# Work function and density of states near the Fermi level of films that contain zirconium

The table lists the work function and density of states near the Fermi level of 10 films that contain zirconium, all calculated with PBE in CP2K. Before these calculations, all structures were relaxed with a different method, PBEsol.

```
crystal          crystal structure   film  work function (eV)  DOS within 0.2 eV of the Fermi level (states/eV per atom)
Zr2ZnPt(110)                  P4mm  4.7 Å                4.05                                                      0.868
ZrTi2N3(110)                I4/mmm  8.7 Å                2.47                                                      0.481
Zr2TaC3(001)                I4/mmm  6.9 Å                3.40                                                      0.282
ZrTiSi2Ge2(100)                 C2  4.4 Å                4.27                                                      0.583
Zr3Hf(11-20)                 P-6m2  6.4 Å                3.31                                                      1.406
ZrTaSi4(110)                  F222  8.5 Å                4.24                                                      0.492
Zr2SeC(11-20)                 R-3m  3.5 Å                3.32                                                      0.822
ZrTiSi2(100)                Pmn2_1  7.4 Å                3.81                                                      0.601
ZrHfZn(110)                   I4mm  9.1 Å                4.17                                                      1.044
ZrHfCN(11-20)                 P3m1  8.0 Å                3.45                                                      0.489
```

The work function spans from 2.47 eV for ZrTi2N3(110) to 4.27 eV for ZrTiSi2Ge2(100). Knowing the density of states near the Fermi level of a crystal here says little about its work function.